### Crystals of two elements and their calculated Fermi velocity, minimum optical phonon frequency, density and volume per atom

For 14 crystals of two elements, the Fermi velocity, minimum optical phonon frequency, density and volume per atom were calculated with optB88-vdW, using SIESTA, and are collected in the table that follows.

```json
[
  {"crystal": "InAg3 (Cu3Au type)", "mean Fermi velocity (×10⁵ m/s)": 11.91, "min. optical phonon at Γ (cm⁻¹)": 92, "density (g/cm³)": 9.51, "volume per atom (Å³)": 19.1},
  {"crystal": "TaSe2 (CdI2 type)", "mean Fermi velocity (×10⁵ m/s)": 4.59, "min. optical phonon at Γ (cm⁻¹)": 133, "density (g/cm³)": 8.24, "volume per atom (Å³)": 22.8},
  {"crystal": "CrSe2 (P-3m1)", "mean Fermi velocity (×10⁵ m/s)": 3.76, "min. optical phonon at Γ (cm⁻¹)": 138, "density (g/cm³)": 5.55, "volume per atom (Å³)": 20.9},
  {"crystal": "AlPt3 (Cu3Au type)", "mean Fermi velocity (×10⁵ m/s)": 3.86, "min. optical phonon at Γ (cm⁻¹)": 89, "density (g/cm³)": 16.70, "volume per atom (Å³)": 15.2},
  {"crystal": "AuO2 (R-3m)", "mean Fermi velocity (×10⁵ m/s)": 2.28, "min. optical phonon at Γ (cm⁻¹)": 309, "density (g/cm³)": 9.94, "volume per atom (Å³)": 12.8},
  {"crystal": "Bi3As (Cm)", "mean Fermi velocity (×10⁵ m/s)": 6.93, "min. optical phonon at Γ (cm⁻¹)": 33, "density (g/cm³)": 8.76, "volume per atom (Å³)": 33.3},
  {"crystal": "MoN (NiAs type)", "mean Fermi velocity (×10⁵ m/s)": 6.60, "min. optical phonon at Γ (cm⁻¹)": 147, "density (g/cm³)": 8.95, "volume per atom (Å³)": 10.2},
  {"crystal": "Ag3Sn (Cu3Au type)", "mean Fermi velocity (×10⁵ m/s)": 11.33, "min. optical phonon at Γ (cm⁻¹)": 87, "density (g/cm³)": 9.36, "volume per atom (Å³)": 19.6},
  {"crystal": "TaB2 (P6/mmm)", "mean Fermi velocity (×10⁵ m/s)": 8.55, "min. optical phonon at Γ (cm⁻¹)": 388, "density (g/cm³)": 12.05, "volume per atom (Å³)": 9.3},
  {"crystal": "MoB (Cmcm)", "mean Fermi velocity (×10⁵ m/s)": 5.66, "min. optical phonon at Γ (cm⁻¹)": 186, "density (g/cm³)": 8.43, "volume per atom (Å³)": 10.5},
  {"crystal": "Al3Ag (Cu3Au type)", "mean Fermi velocity (×10⁵ m/s)": 13.33, "min. optical phonon at Γ (cm⁻¹)": 60, "density (g/cm³)": 4.52, "volume per atom (Å³)": 17.4},
  {"crystal": "FePt (P4/mmm)", "mean Fermi velocity (×10⁵ m/s)": 4.96, "min. optical phonon at Γ (cm⁻¹)": 153, "density (g/cm³)": 14.77, "volume per atom (Å³)": 14.1},
  {"crystal": "Ba2N (R-3m)", "mean Fermi velocity (×10⁵ m/s)": 2.94, "min. optical phonon at Γ (cm⁻¹)": 66, "density (g/cm³)": 4.81, "volume per atom (Å³)": 33.2},
  {"crystal": "RuSi2 (fluorite)", "mean Fermi velocity (×10⁵ m/s)": 5.35, "min. optical phonon at Γ (cm⁻¹)": 219, "density (g/cm³)": 5.49, "volume per atom (Å³)": 15.8}
]
```

On the whole, crystals with a larger volume per atom have a lower minimum optical phonon frequency. The tendency does not hold in every case. Compare TaSe2 and Al3Ag: the former has the larger volume per atom (22.8 Å³ against 17.4 Å³), but its minimum optical phonon frequency is higher (133 cm⁻¹ against 60 cm⁻¹). A further exception should be recorded. Of CrSe2 and AlPt3, it is CrSe2 that has the larger volume per atom (20.9 Å³, compared with 15.2 Å³ for AlPt3). Nevertheless, its minimum optical phonon frequency is higher, with 138 cm⁻¹ for CrSe2 and 89 cm⁻¹ for AlPt3. The minimum optical phonon frequency is highest for TaB2, which reaches 388 cm⁻¹, and lowest for Bi3As, which has 33 cm⁻¹. The 3 crystals that contain silver have a mean minimum optical phonon frequency of 80 cm⁻¹, the others one of 169 cm⁻¹.